The entries in the table are the volume per atom and formation energy of 12 crystals that contain molybdenum, computed with PBEsol in Quantum ESPRESSO 7.5. No calculation enters the mean atomic mass. It follows from the formula of each crystal.

```
crystal    structure  mean atomic mass (u)  volume per atom (Å³)  formation energy (eV/atom)
MoC2          P6_222                  40.0                 8.544                       1.129
AgMo            Cmmm                 101.9                15.747                       0.472
MoC        NiAs type                  54.0                10.235                      -0.069
TiNbMo2         Cmmm                  83.2                15.865                      -0.082
Al2Ru3Mo3        R32                  80.6                14.294                      -0.166
NbMo3C2N2       P3m1                  54.1                10.269                      -0.503
HfMoSi4       P4/mmm                  64.5                14.451                      -0.520
TiAlMoC       P6_3mc                  45.7                13.187                      -0.578
TiMoN           Imma                  52.6                11.789                      -0.981
Hf2WMoN4       P-6m2                  86.6                10.595                      -1.016
MgMoO3          Cmcm                  33.7                 9.750                      -2.153
Sr2NiMoO6      Fm-3m                  42.6                11.883                      -2.301
```

The volume per atom ranges from 8.544 Å³ for MoC2 to 15.865 Å³ for TiNbMo2. If the crystals are compared in pairs, the one with the higher mean atomic mass mostly has the larger volume per atom too.

MoC and Sr2NiMoO6 show that the rule can fail. The mean atomic mass is higher for MoC (54.0 u) than for Sr2NiMoO6 (42.6 u), whereas the volume per atom is smaller for MoC (10.235 Å³) than for Sr2NiMoO6 (11.883 Å³). Among the entries, 4 crystals contain carbon. Their volume per atom averages 10.559 Å³, while the others average 13.047 Å³.